**On the volume per atom, lattice parameter c, density and density of states near the Fermi level of crystals with the hcp structure**

We consider here 9 crystals with the hcp structure, whose volume per atom, lattice parameter c, density and density of states near the Fermi level were computed with PBE+rVV10L in VASP and are listed in the table that follows.

```
crystal  volume per atom (Å³)  c (Å)  density (g/cm³)  DOS within 0.2 eV of the Fermi level (states/eV per atom)
Os                     14.198  4.341             22.2                                                      0.611
Pt                     15.568  4.744             20.8                                                      1.951
Y                      32.336  5.653              4.6                                                      1.968
Ge                     19.166  4.830              6.3                                                      0.442
Ti                     17.185  4.633              4.6                                                      1.089
Pb                     30.819  5.790             11.2                                                      0.544
Sn                     27.142  5.474              7.3                                                      0.522
Ag                     17.462  4.767             10.3                                                      0.290
Re                     14.864  4.476             20.8                                                      0.800
```

The lattice parameter c ranges from 4.341 Å for Os to 5.790 Å for Pb. There is a general tendency for the lattice parameter c to be larger in those crystals whose volume per atom is larger. Compare Y with Pb. With 32.336 Å³ against 30.819 Å³, Y has a larger volume per atom, yet its lattice parameter c of 5.653 Å is smaller than the 5.790 Å of Pb.